The table below collects the longitudinal speed of sound, elastic constant C13 and mean nearest-neighbour distance for 11 crystals that contain germanium, computed with PET-OMAD-S in UPET 0.3.1.

```json
[
  {"crystal": "CdGeP2", "structure": "I-42d", "longitudinal speed of sound (km/s)": 5.004, "C13 (GPa)": 56.2, "mean nearest-neighbour distance (Å)": 2.3861},
  {"crystal": "SiGe5", "structure": "I-4m2", "longitudinal speed of sound (km/s)": 5.055, "C13 (GPa)": 48.3, "mean nearest-neighbour distance (Å)": 2.4281},
  {"crystal": "MgGeS3", "structure": "R-3", "longitudinal speed of sound (km/s)": 5.886, "C13 (GPa)": 46.4, "mean nearest-neighbour distance (Å)": 2.4081},
  {"crystal": "Ge5Sn7", "structure": "P3m1", "longitudinal speed of sound (km/s)": 3.599, "C13 (GPa)": 28.3, "mean nearest-neighbour distance (Å)": 2.6338},
  {"crystal": "CdAg2GeTe4", "structure": "I-42m", "longitudinal speed of sound (km/s)": 3.302, "C13 (GPa)": 38.0, "mean nearest-neighbour distance (Å)": 2.6842},
  {"crystal": "CsGeCl3", "structure": "R3m", "longitudinal speed of sound (km/s)": 2.545, "C13 (GPa)": 7.3, "mean nearest-neighbour distance (Å)": 2.6823},
  {"crystal": "MgGa2GeN4", "structure": "I-4", "longitudinal speed of sound (km/s)": 7.435, "C13 (GPa)": 129.5, "mean nearest-neighbour distance (Å)": 1.9196},
  {"crystal": "Mg2HfGeSe6", "structure": "R3", "longitudinal speed of sound (km/s)": 4.035, "C13 (GPa)": 42.2, "mean nearest-neighbour distance (Å)": 2.6019},
  {"crystal": "Si9Ge", "structure": "I-4", "longitudinal speed of sound (km/s)": 7.542, "C13 (GPa)": 61.6, "mean nearest-neighbour distance (Å)": 2.3558},
  {"crystal": "SrLi2GeS4", "structure": "I-42m", "longitudinal speed of sound (km/s)": 4.809, "C13 (GPa)": 29.0, "mean nearest-neighbour distance (Å)": 2.3805},
  {"crystal": "TaSi3Ge3C", "structure": "P3m1", "longitudinal speed of sound (km/s)": 5.359, "C13 (GPa)": 52.4, "mean nearest-neighbour distance (Å)": 2.2235}
]
```

Broadly, crystals with a higher longitudinal speed of sound also have a higher elastic constant C13, though not every pair follows this. Take MgGeS3 and CdGeP2, though. The longitudinal speed of sound of MgGeS3 is higher, 5.886 km/s to 5.004 km/s, but its elastic constant C13, at 46.4 GPa, is lower than the 56.2 GPa of CdGeP2.